## Debye temperature and lattice parameter a of crystals of space group R3m

We collect here the Debye temperature and lattice parameter a of 8 crystals of space group R3m. Each value was computed with vdW-DF-C09 using SIESTA 5.4.2.

| crystal | elastic Debye temperature (K) | a (Å) |
|---|---|---|
| BiSb | 160.7 | 4.4638 |
| Zn2AsI | 186.3 | 4.1657 |
| CdPbSeS | 210.2 | 4.1005 |
| GaAlSb2 | 265.2 | 4.3687 |
| InBSbP | 342.7 | 3.9405 |
| GaAlAs2 | 349.4 | 4.0390 |
| GaBP2 | 599.8 | 3.5377 |
| Al2PN | 605.5 | 3.4762 |

Where the Debye temperature is higher, the lattice parameter a is usually smaller. One exception concerns GaAlSb2 and Zn2AsI. Of the two, GaAlSb2 has the higher Debye temperature, at 265.2 K compared with 186.3 K. Its lattice parameter a of 4.3687 Å is nevertheless larger than the 4.1657 Å found for Zn2AsI. At 605.5 K, the Debye temperature of Al2PN is the highest in the set. At 160.7 K, that of BiSb is the lowest.